This table gives the band gap and density of 14 crystals that contain oxygen. The values are results of calculations with r2SCAN in the unnamed code. One column differs in kind. The mean atomic mass follows from the formula and is not a calculated result.

| crystal | structure | mean atomic mass (u) | band gap (eV) | density (g/cm³) |
|---|---|---|---|---|
| PdIrO2 | R-3m | 83 | 0.0 | 10.900 |
| Lu2O3 | R3m | 80 | 3.2 | 9.325 |
| GePbCO | P3m1 | 77 | 0.0 | 7.744 |
| SnPbO3 | R3m | 75 | 2.0 | 8.986 |
| YbWSnO6 | P4mm | 64 | 0.0 | 7.868 |
| Ta2O5 | Cm | 63 | 3.6 | 8.202 |
| In3Cu5O4 | P2 | 61 | 0.0 | 6.100 |
| ZrHf2TiO8 | Pmm2 | 52 | 2.7 | 7.967 |
| ReMoO6 | Cmmm | 47 | 0.0 | 5.357 |
| HfTiGe2O6 | I4mm | 47 | 1.9 | 5.871 |
| NbGaO4 | I-4m2 | 38 | 2.2 | 5.172 |
| KBaV2O6 | Fm-3m | 37 | 0.0 | 5.416 |
| Zr2SiGeO8 | I-4 | 34 | 4.7 | 5.592 |
| Fe3PO7 | R3m | 28 | 1.3 | 3.989 |

In this table, the band gap and the mean atomic mass show no clear relation.

Such calculations do not settle whether these crystals can all be made. Some have only been described on paper.